For 11 germanium vacancies in crystals that contain germanium, UPET 0.3.1 calculations at the PET-OMat-S level give the maximum shift of a host atom and outward shift of the neighbours shown below.

| crystal | crystal structure | defect | max. shift of a host atom (Å) | mean outward shift of neighbours (Å) |
|---|---|---|---|---|
| Ge3SnO8 | P2 | Ge vacancy (site 1 of 3), cell of 23 atoms | 0.20 | 0.092 |
| Ge2SnTe2Se | P3m1 | Ge vacancy (6-fold site), cell of 23 atoms | 0.53 | 0.051 |
| GeSn2Te4 | C2/m | Ge vacancy, cell of 34 atoms | 0.24 | 0.021 |
| Fe3Ge | Cu3Au type | Ge vacancy, cell of 31 atoms | 0.04 | -0.040 |
| Si7Ge | R3m | Ge vacancy, cell of 31 atoms | 0.23 | -0.171 |
| Si4GeC3 | Pm | Ge vacancy (site 2 of 2), cell of 31 atoms | 0.45 | -0.298 |
| Si3Ge4Sn | Pm | Ge vacancy (next to 2 Ge and 2 Sn), cell of 31 atoms | 0.56 | -0.412 |
| Ge5Sn | P3m1 | Ge vacancy (site 5 of 5), cell of 23 atoms | 0.45 | -0.423 |
| SiGe | I-4m2 | Ge vacancy (next to 2 Ge and 2 Si), −0.8% biaxial strain in the (001) plane, cell of 29 atoms | 0.50 | -0.432 |
| Ge11Pb | P3m1 | Ge vacancy (site 3 of 11), cell of 47 atoms | 2.39 | -0.622 |
| Si5Ge3Sn4 | Cm | Ge vacancy (next to 3 Si and 1 Sn), cell of 35 atoms | 2.41 | -0.666 |

The largest outward shift of the neighbours belongs to the Ge vacancy in Ge3SnO8 (0.092 Å), the smallest to the Ge vacancy in Si5Ge3Sn4 (-0.666 Å). The maximum shift of a host atom is mostly smaller where the outward shift of the neighbours is larger. The Ge vacancy in Ge2SnTe2Se and the Ge vacancy in Si7Ge break the pattern. The outward shift of the neighbours of the Ge vacancy in Ge2SnTe2Se is larger (0.051 Å against -0.171 Å), but its maximum shift of a host atom is larger (0.53 Å against 0.23 Å). The tendency also fails for the Ge vacancy in Si3Ge4Sn and the Ge vacancy in SiGe. Although the outward shift of the neighbours of the Ge vacancy in Si3Ge4Sn is larger (-0.412 Å against -0.432 Å), its maximum shift of a host atom is larger (0.56 Å against 0.50 Å). For the 5 crystals that contain silicon, the mean outward shift of the neighbours comes to -0.396 Å. The remaining crystals give -0.153 Å.